The table lists the maximum zone-centre phonon frequency without LO shift, mean nearest-neighbour distance and density of 6 crystals that contain zinc, all calculated with BLYP+D3 in SIESTA 5.4.2.

| crystal | structure | max. phonon at Γ, no LO shift (cm⁻¹) | mean nearest-neighbour distance (Å) | density (g/cm³) |
|---|---|---|---|---|
| ZnCdTeSe | Pmm2 | 191.20 | 2.5989 | 5.5 |
| ZnCdCl4 | C2/m | 261.15 | 2.5412 | 3.8 |
| ZnPbTeSe | Pmm2 | 203.54 | 2.7547 | 6.7 |
| ZnCd2Te3 | Cm | 170.89 | 2.7601 | 5.5 |
| ZnTe | zinc blende | 181.38 | 2.6808 | 5.4 |
| Zn5TeC2 | P-62m | 782.62 | 2.1097 | 5.9 |

ZnCd2Te3 has the lowest maximum zone-centre phonon frequency without LO shift of the set and Zn5TeC2 the highest, with 170.89 cm⁻¹ and 782.62 cm⁻¹. Crystals with a higher maximum zone-centre phonon frequency without LO shift tend to have a smaller mean nearest-neighbour distance. Compare ZnPbTeSe with ZnCdTeSe: the maximum zone-centre phonon frequency without LO shift of ZnPbTeSe, 203.54 cm⁻¹, exceeds that of ZnCdTeSe, 191.20 cm⁻¹, yet the mean nearest-neighbour distance of ZnPbTeSe, 2.7547 Å, is larger than the 2.5989 Å of ZnCdTeSe.